A table of estimated Vickers hardness and elastic constant C13 for crystals that contain phosphorus

For this exercise we take 13 crystals that contain phosphorus and tabulate their estimated Vickers hardness and elastic constant C13, values that were calculated with GFN1-xTB using tblite 0.8.0.

```
crystal     structure  estimated Vickers hardness (GPa)  C13 (GPa)
B2AsP           P-4m2                              19.8      89.69
Al4As3P         P-4m2                               4.5      55.86
Al4As3P         I-42m                               4.6      55.51
Al3As2P         I-4m2                               4.7      54.63
Al5AsP4         I-4m2                               5.5      53.37
Ga4InAs4P         I-4                               4.4      48.91
Al3In4P7          R3m                               4.3      44.32
AlGa2In3P6       P31m                               4.8      41.06
In4As3P           R3m                               2.4      40.90
Ga3InP4          P3m1                               5.4      38.16
Ga3AsP2          P3m1                               5.4      34.52
Ga7As3P4          R3m                               5.3      33.41
Al5GaP6          P31m                               5.6      31.07
```

In this set of crystals, knowing the elastic constant C13 tells us little about the estimated Vickers hardness. The estimated Vickers hardness ranges from 2.4 GPa for In4As3P up to 19.8 GPa for B2AsP.